Below are 13 films with (10-10) faces. For each, the work function and density of states near the Fermi level were calculated with r2SCAN, using the unnamed code. The crystal structures had been relaxed beforehand with PBEsol.

```
crystal,crystal structure,film,work function (eV),DOS within 0.2 eV of the Fermi level (states/eV per atom)
ZrHf2C3(10-10),P-3m1,8.5 Å,3.9,0.608
Hf3As2S3(10-10),P-62m,18.5 Å,4.4,0.114
Zr3C2N(10-10),P-31m,4.9 Å,3.2,0.504
PtTeSe(10-10),P-3m1,17.0 Å,5.3,0.400
Ti3Nb3Bi2(10-10),R32,6.5 Å,3.7,0.814
PtTe(10-10),NiAs type,7.3 Å,4.6,0.485
ZrN(10-10),NiAs type,5.5 Å,3.6,0.350
HfRe2(10-10),P6_3/mmc,4.5 Å,4.1,1.352
ZrRuAs(10-10),P-62m,5.7 Å,3.7,0.676
Ta2NbN3(10-10),P-62c,4.5 Å,4.4,0.779
Ti2Ga(10-10),P6_3/mmc,15.5 Å,3.9,1.271
TiReSi(10-10),P-62m,7.8 Å,4.6,0.703
Hf2CO(10-10),R-3m,5.6 Å,4.0,0.399
```

Here the work function does not follow the density of states near the Fermi level in any clear way. Compare PtTeSe(10-10) and Hf2CO(10-10). Their density of states near the Fermi level is nearly the same, 0.400 states/eV per atom and 0.399 states/eV per atom. Their work function, however, differs clearly: 5.3 eV and 4.0 eV.